# Results for crystals that contain gallium: band gap, effective hole mass and mean nearest-neighbour distance

The table covers 9 crystals that contain gallium. Their band gap, effective hole mass and mean nearest-neighbour distance were obtained from calculations with revPBE+D3(BJ) in CP2K. The column for mean atomic mass is derived from the formula alone.

| crystal | mean atomic mass (u) | band gap (eV) | hole mass (mₑ) | mean nearest-neighbour distance (Å) |
|---|---|---|---|---|
| Li2AlGaO4 (C2/m) | 21.8 | 4.843 | 1.16 | 1.968 |
| GaAlN2 (R3m) | 31.2 | 2.826 | 0.52 | 1.894 |
| Al3Ga2As3P2 (Imm2) | 50.7 | 1.472 | 0.24 | 2.392 |
| AlGa3In2P6 (Cm) | 54.3 | 1.382 | 0.23 | 2.373 |
| Al3Ga2As5 (I-4m2) | 59.5 | 1.327 | 0.19 | 2.436 |
| AlGa2InS6 (R3) | 47.4 | 1.151 | 0.64 | 2.383 |
| LiGaS2 (R3m) | 35.2 | 0.939 | 0.78 | 2.238 |
| AlGaIn4As2P4 (Cm) | 69.1 | 0.732 | 0.14 | 2.447 |
| LiGaSe2 (Ima2) | 58.7 | 0.464 | 0.55 | 2.379 |

A larger effective hole mass mostly goes with a lower mean atomic mass. The trend does not hold for AlGa2InS6 compared with GaAlN2. With an effective hole mass of 0.64 mₑ against 0.52 mₑ, AlGa2InS6 still has the higher mean atomic mass, 47.4 u against 31.2 u.

LiGaSe2 versus Al3Ga2As3P2 is a further counterexample: the effective hole mass is larger for LiGaSe2 (0.55 mₑ against 0.24 mₑ), whereas the mean atomic mass is higher for LiGaSe2 (58.7 u against 50.7 u). Li2AlGaO4 marks the upper end of the effective hole mass range with 1.16 mₑ, and AlGaIn4As2P4 the lower end with 0.14 mₑ.

revPBE+D3(BJ) tends to underestimate band gaps relative to experiment. These calculations do not show whether all of these crystals can be made. Some exist only on paper.